# Computed values for crystals that contain oxygen: band gap and effective electron mass

Calculated band gap and effective electron mass are given for 11 crystals that contain oxygen. The calculations were done with revPBE in GPAW. The crystal structures were relaxed beforehand with PBE. This is a different method. The mean atomic mass is not a result of the calculations. It follows from the formula.

| crystal | structure | mean atomic mass (u) | band gap (eV) | electron mass (mₑ) |
|---|---|---|---|---|
| GaIn3O6 | R3 | 51.0 | 1.21 | 0.155 |
| K2TaNbO6 | P4mm | 44.8 | 1.60 | 0.427 |
| MgBe3O4 | I-42m | 14.4 | 5.67 | 0.449 |
| TaCd2BiO6 | R-3 | 71.1 | 2.03 | 0.450 |
| BeSO4 | F-43m | 17.5 | 6.31 | 0.453 |
| SiCO4 | Cmmm | 17.3 | 1.54 | 0.470 |
| AlGaCu2O4 | Pnnm | 36.0 | 1.28 | 0.516 |
| AlInCu2O4 | Pnnm | 41.6 | 0.94 | 0.526 |
| TlClO4 | F-43m | 50.6 | 4.71 | 0.827 |
| TaNbV2O10 | Pm | 38.3 | 1.49 | 1.344 |
| SiO2 | P6_322 | 20.0 | 6.38 | 3.756 |

No clear tendency links the effective electron mass to the mean atomic mass in these data.

It is known that revPBE usually gives band gaps smaller than those measured. It cannot be concluded from calculations of this kind that every crystal listed can be made. Some of them exist only on paper.